**Computed values: effective electron mass and ionisation energy of single layers**

Below you will find 11 single layers. Their effective electron mass and ionisation energy were calculated with PBEsol, and Quantum ESPRESSO was the program used.

\begin{tabular}{lrr}
\hline
crystal & electron mass (mₑ) & ionisation energy (eV) \\
\hline
BN & 0.93 & 5.9 \\
Na2SnH6Se6 & 0.60 & 5.4 \\
Pb3SO6 & 0.58 & 6.0 \\
Na2SnH6O6 & 0.58 & 6.0 \\
ZnCdF4 & 0.56 & 8.8 \\
CdH2O2 & 0.44 & 4.3 \\
WTe2 & 0.31 & 4.7 \\
SnSe2 & 0.31 & 6.0 \\
WSeS & 0.31 & 5.4 \\
PbI2 & 0.25 & 6.3 \\
Tl2O & 0.11 & 4.9 \\
\hline
\end{tabular}

The highest ionisation energy belongs to ZnCdF4, at 8.8 eV. At the other end sits CdH2O2, whose ionisation energy of 4.3 eV is the lowest in the table. Next, look at ionisation energy against effective electron mass. Here the values do not follow any clear pattern. Look at BN next to Na2SnH6O6. Both have about the same ionisation energy (5.9 eV against 6.0 eV), but the effective electron mass is 0.93 mₑ for BN and 0.58 mₑ for Na2SnH6O6.